## Computed mean nearest-neighbour distance, density, maximum zone-centre phonon frequency without LO shift and minimum optical phonon frequency of crystals that contain lithium

All values in the table below are results of calculations with SevenNet-l3i5 in SevenNet. They give the mean nearest-neighbour distance, density, maximum zone-centre phonon frequency without LO shift and minimum optical phonon frequency of 6 crystals that contain lithium.

| crystal | structure | mean nearest-neighbour distance (Å) | density (g/cm³) | max. phonon at Γ, no LO shift (cm⁻¹) | min. optical phonon at Γ (cm⁻¹) |
|---|---|---|---|---|---|
| LiAlSn2O6 | Pmm2 | 1.97 | 4.8 | 893 | −276.6 |
| LiWO3 | R-3c | 1.99 | 7.2 | 621 | −264.4 |
| RbLiTa2O6 | P4/mmm | 2.17 | 7.1 | 851 | −202.5 |
| LiAgSnN2 | P-4m2 | 2.17 | 6.0 | 573 | −54.6 |
| CsLiTa2O6 | Fm-3m | 2.20 | 7.4 | 847 | −195.4 |
| Li2NbBiS6 | R3 | 2.45 | 4.0 | 345 | 54.9 |

The minimum optical phonon frequency ranges from −276.6 cm⁻¹ for LiAlSn2O6 to 54.9 cm⁻¹ for Li2NbBiS6. A higher minimum optical phonon frequency goes, as a rule, with a larger mean nearest-neighbour distance. A counterexample is provided by LiAgSnN2 and CsLiTa2O6. The minimum optical phonon frequency is −54.6 cm⁻¹ for LiAgSnN2 and −195.4 cm⁻¹ for CsLiTa2O6, so that of LiAgSnN2 is higher. The mean nearest-neighbour distance is 2.17 Å for LiAgSnN2 and 2.20 Å for CsLiTa2O6, so that of LiAgSnN2 is smaller. Negative values among the phonon frequencies in the table stand for imaginary frequencies, and these mark the structure as unstable in its present form.